For 8 crystals that contain sulfur, the table gives the Debye temperature, elastic constant C44, minimum direct gap and elastic constant C33. These are calculated values, obtained with RPBE in SIESTA 5.4.2.

| crystal | structure | elastic Debye temperature (K) | C44 (GPa) | minimum direct gap (eV) | C33 (GPa) |
|---|---|---|---|---|---|
| Mg2SeS | P-4m2 | 312.4 | 28 | 2.90 | 61.5 |
| Hf2SN2 | P6_3/mmc | 368.6 | 69 | 2.01 | 257.6 |
| Zn2SeS | P-4m2 | 275.1 | 33 | 1.72 | 75.0 |
| Mg2TeS | R3m | 245.5 | 13 | 1.57 | 66.5 |
| BeCdSeS | P3m1 | 271.6 | 22 | 1.10 | 146.5 |
| CdPb2S3 | P-3m1 | 211.0 | 28 | 1.01 | 84.3 |
| Cd2SeS | P-4m2 | 199.6 | 23 | 0.91 | 59.9 |
| Cd2TeS | R3m | 174.8 | 12 | 0.16 | 64.4 |

The Debye temperature is highest for Hf2SN2, with 368.6 K, and lowest for Cd2TeS, with 174.8 K. The Debye temperature and the minimum direct gap tend to move in the same direction here, so crystals with a higher Debye temperature generally have a larger minimum direct gap. One exception is Hf2SN2, with a Debye temperature of 368.6 K and a minimum direct gap of 2.01 eV, compared with Mg2SeS, with a Debye temperature of 312.4 K and a minimum direct gap of 2.90 eV. Its Debye temperature is higher, but its minimum direct gap is smaller.